# Elastic constant C44 and maximum zone-centre phonon frequency without LO shift of crystals that contain titanium

This table holds calculated elastic constant C44 and maximum zone-centre phonon frequency without LO shift for 12 crystals that contain titanium. The method was SevenNet-0, and the program was SevenNet 0.13.0.

| crystal | C44 (GPa) | max. phonon at Γ, no LO shift (cm⁻¹) |
|---|---|---|
| Ti2CoNi2Si4 (P3m1) | 1.9 | 337 |
| TiSn3Se8 (R-3m) | 9.7 | 200 |
| TiAl12 (Im-3) | 23.4 | 273 |
| TiMo2N (P6_3/mmc) | 27.7 | 558 |
| HfTiSO (P3m1) | 30.7 | 387 |
| TiNiCu2 (F-43m) | 33.5 | 208 |
| Mg2HfTiO6 (P4/mmm) | 51.5 | 920 |
| Ti2TaCo8W (R3m) | 54.2 | 379 |
| Ti2SnPbO6 (Fm-3m) | 81.7 | 786 |
| CaLaTiAlO6 (F-43m) | 106.0 | 819 |
| Ti2NbN3 (P-3m1) | 163.7 | 583 |
| Hf6TiC7 (R-3m) | 174.7 | 675 |

Broadly, elastic constant C44 rises with maximum zone-centre phonon frequency without LO shift. The tendency fails for Mg2HfTiO6 and Ti2NbN3: maximum zone-centre phonon frequency without LO shift 920 cm⁻¹ against 583 cm⁻¹, elastic constant C44 51.5 GPa against 163.7 GPa. The crystal with the higher maximum zone-centre phonon frequency without LO shift, Mg2HfTiO6, has the lower elastic constant C44.

Calculations of this kind do not establish that all of these crystals can be made. Some exist only on paper.